Elastic constant C13, mean nearest-neighbour distance, density and bulk modulus for crystals that contain tellurium

I calculated the elastic constant C13, mean nearest-neighbour distance, density and bulk modulus of 10 crystals that contain tellurium with RPBE, using SIESTA 5.4.2, and put the results in the table below.

```
crystal,structure,C13 (GPa),mean nearest-neighbour distance (Å),density (g/cm³),bulk modulus (GPa)
Cd2TeS,R3m,23.60,2.683,4.924,36
ZnTe,wurtzite,24.96,2.707,5.241,44
MgTe,wurtzite,21.11,2.855,3.516,32
Hg4TeS3,P-4m2,48.36,2.643,7.286,55
CdTe,wurtzite,22.62,2.893,5.337,34
Mg2TeS,R3m,22.85,2.601,2.897,37
MgHgTeSe,R3m,23.30,2.723,5.290,36
CdPb2Te3,P-3m1,28.01,3.226,7.264,38
HgTe,wurtzite,27.27,2.879,7.389,42
ZnCd2Te2S,P3m1,24.69,2.706,4.957,36
```

Hg4TeS3 has the highest elastic constant C13 in the table at 48.36 GPa, and MgTe has the lowest elastic constant C13 at 21.11 GPa. In general, the bulk modulus and the elastic constant C13 go up together here. Where the bulk modulus is higher, the elastic constant C13 tends to be higher too. It doesn't hold for every pair. For ZnTe I get a bulk modulus of 44 GPa and an elastic constant C13 of 24.96 GPa, for CdPb2Te3 a bulk modulus of 38 GPa and an elastic constant C13 of 28.01 GPa, so ZnTe has the higher bulk modulus but its elastic constant C13 is lower. In the series ZnTe 24.96 GPa, CdTe 22.62 GPa, HgTe 27.27 GPa, where only one element changes down a group, the elastic constant C13 goes up at some steps and down at others. The mean elastic constant C13 is 32.98 GPa among the 3 crystals that contain mercury, against 23.98 GPa among those that don't.